In SIESTA 5.4.2, with vdW-DF-C09, the band gaps were calculated for 6 crystals that contain oxygen, and the table reports the results. All calculations start from structures previously relaxed with HSE06+D3. The mean atomic mass is not a calculated result but follows from the formula.

```json
[
  {"crystal": "Al2Si4O11", "structure": "P-1", "mean atomic mass (u)": 20.13, "band gap (eV)": 4.4},
  {"crystal": "BaO", "structure": "rock salt", "mean atomic mass (u)": 76.66, "band gap (eV)": 1.9},
  {"crystal": "Ba3PbO4", "structure": "Amm2", "mean atomic mass (u)": 85.40, "band gap (eV)": 1.8},
  {"crystal": "BaPbO2", "structure": "Pmc2_1", "mean atomic mass (u)": 94.13, "band gap (eV)": 1.6},
  {"crystal": "BaPb3O4", "structure": "Pm", "mean atomic mass (u)": 102.87, "band gap (eV)": 2.0},
  {"crystal": "PbO", "structure": "Pbcm", "mean atomic mass (u)": 111.60, "band gap (eV)": 2.1}
]
```

Of all entries, Al2Si4O11 shows the largest band gap and BaPbO2 the smallest, with 4.4 eV and 1.6 eV respectively. The band gap gives no clear indication of the mean atomic mass here.